Table of formation energy, lattice parameter c and mean nearest-neighbour distance for crystals of space group I-42m that contain arsenic

Below are the formation energy, lattice parameter c and mean nearest-neighbour distance of 8 crystals of space group I-42m that contain arsenic. None of these numbers are measured. They come from PBEsol calculations done in SIESTA 5.4.2.

```json
[
  {"crystal": "Ga2CdSiAs4", "formation energy (eV/atom)": -0.21, "c (Å)": 11.236, "mean nearest-neighbour distance (Å)": 2.428},
  {"crystal": "Ga2CdSnAs4", "formation energy (eV/atom)": -0.19, "c (Å)": 11.822, "mean nearest-neighbour distance (Å)": 2.521},
  {"crystal": "Ga2CdGeAs4", "formation energy (eV/atom)": -0.18, "c (Å)": 11.428, "mean nearest-neighbour distance (Å)": 2.482},
  {"crystal": "In2CdGeAs4", "formation energy (eV/atom)": -0.13, "c (Å)": 11.834, "mean nearest-neighbour distance (Å)": 2.540},
  {"crystal": "Ga2CdPbAs4", "formation energy (eV/atom)": -0.10, "c (Å)": 12.034, "mean nearest-neighbour distance (Å)": 2.535},
  {"crystal": "Cu3AsSe4", "formation energy (eV/atom)": -0.03, "c (Å)": 11.157, "mean nearest-neighbour distance (Å)": 2.409},
  {"crystal": "Ag3AsSe4", "formation energy (eV/atom)": 0.03, "c (Å)": 11.754, "mean nearest-neighbour distance (Å)": 2.516},
  {"crystal": "Au3AsSe4", "formation energy (eV/atom)": 0.21, "c (Å)": 11.858, "mean nearest-neighbour distance (Å)": 2.558}
]
```

Looking at the lattice parameter c, the range runs from 11.157 Å for Cu3AsSe4 up to 12.034 Å for Ga2CdPbAs4. Crystals with a larger mean nearest-neighbour distance tend to have a larger lattice parameter c as well, though this is a tendency rather than a strict rule. In2CdGeAs4 and Ga2CdPbAs4 are a case where the trend breaks. Although In2CdGeAs4 has the larger mean nearest-neighbour distance, at 2.540 Å versus 2.535 Å, its lattice parameter c is smaller, at 11.834 Å versus 12.034 Å. The lattice parameter c increases step by step along Ga2CdSiAs4 11.236 Å, Ga2CdGeAs4 11.428 Å, Ga2CdSnAs4 11.822 Å, Ga2CdPbAs4 12.034 Å, where one element goes down the group.